# Calculated density and volume per atom of crystals of two elements

Given below are density and volume per atom of 11 crystals of two elements, as calculated with rSCAN using VASP. The mean atomic mass is not a calculated result. It follows from the formula.

| crystal | mean atomic mass (u) | density (g/cm³) | volume per atom (Å³) |
|---|---|---|---|
| Ta3Ge (Pm-3n) | 153.87 | 14.96 | 17.077 |
| Nb3Bi (Pm-3n) | 121.92 | 10.46 | 19.361 |
| Ta2As3 (C2/m) | 117.33 | 10.15 | 19.204 |
| AuGe4 (Ccce) | 97.50 | 8.48 | 19.088 |
| GeSn (Pmma) | 95.67 | 5.48 | 28.984 |
| CsCl (rock salt) | 84.18 | 3.27 | 42.802 |
| Ru2N (R-3m) | 72.05 | 10.87 | 11.005 |
| Mg3Bi (Cu3Au type) | 70.47 | 4.86 | 24.097 |
| ZrH (P4_2/mmc) | 46.12 | 5.86 | 13.071 |
| VN (WC type) | 32.47 | 6.34 | 8.507 |
| Si7C (Pmm2) | 26.08 | 2.51 | 17.218 |

A higher mean atomic mass mostly goes with a higher density here. The trend is not followed by CsCl and VN. The mean atomic mass of CsCl is higher (84.18 u, against 32.47 u for VN), while the density of CsCl, at 3.27 g/cm³, is lower than the 6.34 g/cm³ of VN. CsCl has the heavier atoms but is still less dense than VN. Its atoms take up more room (42.802 Å³ against 8.507 Å³ per atom), and density is mean atomic mass over volume per atom. That explains the difference. Ta3Ge has the highest density in the table, at 14.96 g/cm³. Si7C has the lowest, at 2.51 g/cm³.